For 9 crystals of two elements, the density and Fermi velocity were calculated with r2SCAN, using GPAW 26.7.0. The values are given in the table below. The mean atomic mass is determined by the formula alone and does not come from the calculations.

\begin{tabular}{lrrr}
\hline
crystal & density (g/cm³) & mean atomic mass (u) & mean Fermi velocity (×10⁵ m/s) \\
\hline
GaSi2 (CdI2 type) & 4.449 & 42.0 & 13.21 \\
TiCo (WC type) & 6.653 & 53.4 & 2.34 \\
MgAg (Cmcm) & 5.850 & 66.1 & 12.13 \\
TiAg (CsCl type) & 7.429 & 77.9 & 3.69 \\
In2Si (antifluorite) & 5.703 & 85.9 & 9.11 \\
V3Pt (Cu3Au type) & 10.338 & 87.0 & 2.75 \\
TlSe (zinc blende) & 6.413 & 141.7 & 4.51 \\
SnPb (P4/mmm) & 8.799 & 163.0 & 12.44 \\
LaTl3 (Cu3Au type) & 10.928 & 188.0 & 6.39 \\
\hline
\end{tabular}

The highest density in the table is found for LaTl3 (10.928 g/cm³), the lowest for GaSi2 (4.449 g/cm³). As a rule, the crystals with the higher density are also those with the higher mean atomic mass. TiCo and In2Si run against this tendency. Although TiCo has the higher density (6.653 g/cm³, compared with 5.703 g/cm³ for In2Si), its mean atomic mass of 53.4 u is lower than the 85.9 u of In2Si. Despite its heavier atoms, In2Si is less dense than TiCo. Each atom of In2Si occupies more room (25.0 Å³ against 13.3 Å³), and because density equals mean atomic mass over volume per atom, this accounts for the difference.